Crystals that contain potassium: calculated volume per atom, band gap, net spin moment per atom and density

Using Quantum ESPRESSO at the PBE level, I obtained the volume per atom, band gap, net spin moment per atom and density for 8 crystals that contain potassium, as tabulated below.

| crystal | structure | volume per atom (Å³) | band gap (eV) | net moment per atom (μB) | density (g/cm³) |
|---|---|---|---|---|---|
| KCrS2 | R-3m | 20.57 | 1.16 | 0.75 | 3.13 |
| K2FeCuF6 | P4/mmm | 14.61 | 0.00 | 0.46 | 3.54 |
| K3MoBr6 | Fm-3m | 37.15 | 1.58 | 0.30 | 3.10 |
| KLaCrO4 | Cmmm | 13.42 | 0.00 | 0.29 | 5.20 |
| KTiS2 | R-3m | 21.07 | 0.00 | 0.24 | 2.98 |
| KNiP3O9 | R3 | 15.25 | 1.68 | 0.14 | 2.60 |
| K4IrRuO6 | C2 | 14.39 | 0.00 | 0.12 | 5.25 |
| KVH3 | cubic perovskite | 11.74 | 1.53 | 0.00 | 2.63 |

Crystals with a higher density tend to have a smaller band gap. An exception: KCrS2 has a higher density than KTiS2 (3.13 g/cm³ against 2.98 g/cm³), yet its band gap of 1.16 eV is larger than the 0.00 eV of KTiS2.